The bulk modulus and Young's modulus of crystals of space group Pm

The table below lists the bulk modulus and Young's modulus of 14 crystals of space group Pm, all calculated with PBEsol in VASP 6.6.1.

```
crystal       bulk modulus (GPa)  Young's modulus (GPa)
Mg4ZnCdO6                    161                  228.8
ZnSnS2                        45                   28.8
Si4GeSnN8                    199                  216.8
LiCuBrCl                      36                   23.7
GaInAsP                       68                   92.3
ZrSiGeSnO8                   223                  287.3
Mg2ZnCdSe4                    52                   46.8
AlGaIn2As2P2                  68                   88.7
AlGa2InSb3P                   54                   70.2
Si2GeSnO8                    246                  358.9
MgZn2CdS4                     67                   63.9
La2BrCl5                      35                   47.1
Mg2ZnCdTeSO2                  41                   31.8
AlGa3Sb2As2                   60                   89.4
```

No crystal in the table has a bulk modulus above that of Si2GeSnO8, which comes to 246 GPa, and none falls below that of La2BrCl5, at 35 GPa. The bulk modulus and the Young's modulus move together for most of these crystals, a higher bulk modulus generally coming with a higher Young's modulus. The trend is not without exceptions. The bulk modulus of ZnSnS2 is higher than that of La2BrCl5, 45 GPa compared with 35 GPa, but the Young's modulus of ZnSnS2 is lower: 28.8 GPa against 47.1 GPa. A mean bulk modulus of 223 GPa for the 3 crystals that contain germanium compares with 62 GPa for all the others.